Values of minimum direct gaps in crystals that contain selenium

The minimum direct gaps in this table rest on calculations with PBE in GPAW 26.7.0 and cover 14 crystals that contain selenium. The crystal structures come from an earlier relaxation with a different method, PBE+D3(BJ). The calculations do not produce the mean atomic mass. The formula alone determines it.

```
crystal	structure	mean atomic mass (u)	minimum direct gap (eV)
W2Se3S	P-3m1	106.11	1.537
MoSe2	P6_3/mmc	84.63	1.441
W2SeS3	P3m1	90.47	1.432
BiSbSe2I2	P2_1/m	123.75	1.365
WTeSe	P-3m1	130.14	1.359
W3MoSe6S2	P3m1	98.78	1.339
ScInTeSe2	R3m	89.06	1.308
WMo3Se4S4	Pm	76.32	1.155
Sn3Se4S2	R3	81.79	0.874
Sb2Se3	Pnma	96.09	0.842
SnSe2	CdI2 type	92.22	0.796
ZrSn3Se8	P-3m1	89.93	0.762
MoTeSe	P3m1	100.84	0.708
WTeSe	P-6m2	130.14	0.707
```

The table places W2Se3S at the top in minimum direct gap with 1.537 eV and WTeSe (P-6m2) at the bottom with 0.707 eV. Knowing the minimum direct gap of a crystal here says little about its mean atomic mass. Among the crystals that contain tin, 3 in number, the minimum direct gap averages 0.811 eV. Among the rest it averages 1.199 eV.